Band gap and mean nearest-neighbour distance of crystals of four elements

We calculate the band gap and mean nearest-neighbour distance of 11 crystals of four elements. We use LDA and run the calculations in GPAW. The table below shows the results.

| crystal | structure | band gap (eV) | mean nearest-neighbour distance (Å) |
|---|---|---|---|
| LaLuAl2O6 | R32 | 4.8 | 1.9618 |
| ZrSnPb2O6 | R3m | 2.9 | 2.0910 |
| HfTiPb2O6 | Fm-3m | 2.3 | 2.1231 |
| CaTi2PbO6 | P4/mmm | 1.9 | 2.0706 |
| Mg2AlAgSe4 | I-42m | 1.7 | 2.4455 |
| RbKSn2O3 | R-3m | 0.8 | 2.2825 |
| Al2GaBiAs2 | I-4m2 | 0.3 | 2.5027 |
| Ti3TaSi2Ge2 | Pmmm | 0.0 | 2.5731 |
| TaNbCo5Ru | Pmm2 | 0.0 | 2.5235 |
| SrNiSnH | P4/nmm | 0.0 | 2.4549 |
| WMoP2I2 | P-6m2 | 0.0 | 2.5936 |

The table shows a trend. The mean nearest-neighbour distance is usually smaller in crystals whose band gap is larger. An exception is ZrSnPb2O6 against CaTi2PbO6. Its band gap is larger (2.9 eV against 1.9 eV), yet its mean nearest-neighbour distance is larger (2.0910 Å against 2.0706 Å). The mean band gap is 2.5 eV for the 5 crystals that contain oxygen and 0.3 eV for all others.